The values of mean nearest-neighbour distance and c-axis product of resistivity and mean free path below were calculated, not measured. They cover 12 crystals of three elements and were obtained with PBEsol in the unnamed plane-wave code.

| crystal | mean nearest-neighbour distance (Å) | c-axis product of resistivity and mean free path (×10⁻¹⁶ Ω m²) |
|---|---|---|
| RuMoN (I-4m2) | 2.04 | 9.78 |
| WMoN (I-4m2) | 2.09 | 10.43 |
| Zr2VN3 (I4/mmm) | 2.15 | 26.51 |
| WMoN2 (P-6m2) | 2.16 | 4.70 |
| HfTaN2 (P-6m2) | 2.21 | 7.89 |
| TiTaB2 (P4/mmm) | 2.26 | 9.00 |
| HfNbC2 (P-6m2) | 2.28 | 12.39 |
| Nb2GaC (R-3m) | 2.33 | 11.75 |
| ZrTaB2 (P4/mmm) | 2.35 | 9.65 |
| ZrTiGe (I4/mmm) | 2.62 | 20.76 |
| Ti2NiW (P4/mmm) | 2.65 | 13.46 |
| Ta2PtW (P4/mmm) | 2.78 | 8.97 |

The mean nearest-neighbour distance and the c-axis product of resistivity and mean free path show no clear relation in this table. With a mean nearest-neighbour distance of 2.15 Å, Zr2VN3 nearly matches WMoN2 at 2.16 Å. The c-axis product of resistivity and mean free path is 26.51 ×10⁻¹⁶ Ω m² for Zr2VN3 but 4.70 ×10⁻¹⁶ Ω m² for WMoN2. The mean nearest-neighbour distance ranges from 2.04 Å for RuMoN to 2.78 Å for Ta2PtW.